### Calculated effective electron mass and band gap of crystals that contain cadmium

For 6 crystals that contain cadmium, I computed the effective electron mass and band gap with GPAW with local orbitals at the LDA level, and the results are collected in the following table. Before these calculations, I relaxed the crystal structures with r2SCAN. I obtained the mean atomic mass from the formula, not from the calculations.

| crystal | electron mass (mₑ) | band gap (eV) | mean atomic mass (u) |
|---|---|---|---|
| Cd5HgSeS5 | 0.060 | 0.4 | 83.49 |
| MnCdSe2 | 0.125 | 0.6 | 81.32 |
| ZnCd5SeS5 | 0.097 | 0.8 | 72.23 |
| BeCd5SeS5 | 0.126 | 1.0 | 67.53 |
| MgCd5SeS5 | 0.119 | 1.0 | 68.80 |
| Cd5SnSeS5 | 0.349 | 1.1 | 76.67 |

Crystals with a larger band gap mostly have a larger effective electron mass as well. The tendency does not hold for ZnCd5SeS5 and MnCdSe2. The band gap is 0.8 eV for ZnCd5SeS5 and 0.6 eV for MnCdSe2, so it is larger for ZnCd5SeS5, whereas the effective electron mass of ZnCd5SeS5 (0.097 mₑ) is smaller than that of MnCdSe2 (0.125 mₑ). At 0.349 mₑ, the effective electron mass of Cd5SnSeS5 is the largest in the set. The smallest effective electron mass belongs to Cd5HgSeS5, with 0.060 mₑ. Whether each of these crystals can actually be made is not shown by such calculations. Some are known only on paper.